## Crystals that contain silver: Young's modulus and transverse speed of sound from calculation

This table reports the Young's modulus and transverse speed of sound of 11 crystals that contain silver, calculated with PET-OMAD-S using UPET 0.3.1. Mean atomic masses were obtained from the formulas and are not outputs of the calculations.

| crystal | mean atomic mass (u) | Young's modulus (GPa) | transverse speed of sound (km/s) |
|---|---|---|---|
| TlAgTe (Pnma) | 146.62 | 28 | 1.053 |
| Y3Ag2Ir (P-3m1) | 112.45 | 93 | 2.001 |
| In3AgSbAsSe2 (Pmm2) | 100.87 | 46 | 1.725 |
| Y3ZnAg2 (P-3m1) | 91.31 | 74 | 2.040 |
| KAg3Br4 (Pm-3m) | 85.29 | 30 | 1.376 |
| Ta2Al5Ag (P4/mmm) | 75.58 | 186 | 3.056 |
| Na2Ag4S3 (C2/m) | 63.74 | 34 | 1.534 |
| KAg3Cl4 (Pm-3m) | 63.06 | 29 | 1.493 |
| AlGa3Ag4S8 (C2) | 57.76 | 55 | 2.099 |
| Al2Ag2SeS3 (C2) | 55.61 | 49 | 2.038 |
| NaLi4Ag3S4 (P-43m) | 41.88 | 46 | 2.070 |

With 3.056 km/s, Ta2Al5Ag shows the highest transverse speed of sound in the table, while the lowest transverse speed of sound, 1.053 km/s, belongs to TlAgTe. Moving to entries with a higher transverse speed of sound, one usually finds that the Young's modulus is higher as well. An exception is NaLi4Ag3S4: its transverse speed of sound (2.070 km/s) is higher than that of Y3Ag2Ir (2.001 km/s), yet its Young's modulus, 46 GPa, is lower than that of Y3Ag2Ir (93 GPa). Averaged over the 3 entries that contain aluminium, the transverse speed of sound is 2.398 km/s, whereas the remaining crystals average 1.661 km/s.